Crystals of two elements: calculated volume per atom and maximum zone-centre phonon frequency without LO shift

For each of 13 crystals of two elements, we calculated the volume per atom and maximum zone-centre phonon frequency without LO shift with PET-MAD-S 1.6+D3(BJ), using UPET 0.3.1.

| crystal | volume per atom (Å³) | max. phonon at Γ, no LO shift (cm⁻¹) |
|---|---|---|
| AlN (rock salt) | 8.1 | 465.9 |
| Al2O3 (R3m) | 9.0 | 875.5 |
| ZnO (rock salt) | 9.6 | 270.4 |
| AlF3 (R-3c) | 10.5 | 693.1 |
| FeS2 (Pnnm) | 13.3 | 456.7 |
| SnC (zinc blende) | 15.9 | 551.0 |
| GaS (C2/m) | 21.6 | 386.1 |
| InS (C2/m) | 22.9 | 303.9 |
| AgBr (rock salt) | 23.7 | 86.1 |
| InP (wurtzite) | 25.4 | 328.8 |
| BaS (rock salt) | 32.6 | 157.3 |
| HgBr2 (P4_2/nmc) | 32.9 | 160.8 |
| BaTe (rock salt) | 42.9 | 100.6 |

On the whole, the larger the volume per atom, the lower the maximum zone-centre phonon frequency without LO shift. SnC goes against the trend when set beside ZnO. Its volume per atom is larger, 15.9 Å³ against 9.6 Å³, while its maximum zone-centre phonon frequency without LO shift is higher, 551.0 cm⁻¹ against 270.4 cm⁻¹. AlN and BaTe mark the lower and upper limits of the volume per atom, with 8.1 Å³ and 42.9 Å³ respectively. For the other crystals the mean volume per atom is 24.1 Å³, whereas the 3 crystals that contain aluminium average 9.2 Å³.